This data set lists the shear modulus, band gap, transverse speed of sound and formation energy of 7 crystals that contain bismuth, all calculated with WC in SIESTA. Not every crystal here is known to be makeable, since calculations of this kind do not settle that question, and some exist only on paper.

```
crystal       structure  shear modulus (GPa)  band gap (eV)  transverse speed of sound (km/s)  formation energy (eV/atom)
Ba2BiSbCl2O4       Amm2                 22.0          2.949                              1.94                       −2.18
K2TaBiO6          Fm-3m                 97.4          0.000                              3.79                       −1.96
AlFeBi2O6            R3                 67.9          0.849                              2.83                       −1.83
SrBiSbO6           P312                 39.2          1.311                              2.54                       −1.66
BaAgBi         P6_3/mmc                 26.1          0.000                              1.83                       −0.71
AlGaBi2            P3m1                 21.5          0.000                              1.81                        0.09
Si3Bi4            P-43m                 17.6          0.000                              1.58                        0.32
```

In general, the shear modulus follows the transverse speed of sound: where the transverse speed of sound is higher, the shear modulus is usually higher too. One departure from this trend is Ba2BiSbCl2O4: its transverse speed of sound of 1.94 km/s is higher than that of BaAgBi (1.83 km/s), yet its shear modulus, 22.0 GPa, is lower than the 26.1 GPa of BaAgBi. Among the crystals listed, the highest transverse speed of sound belongs to K2TaBiO6 (3.79 km/s) and the lowest transverse speed of sound to Si3Bi4 (1.58 km/s). For the 4 crystals that contain oxygen, the mean transverse speed of sound comes to 2.77 km/s, against 1.74 km/s for the other entries.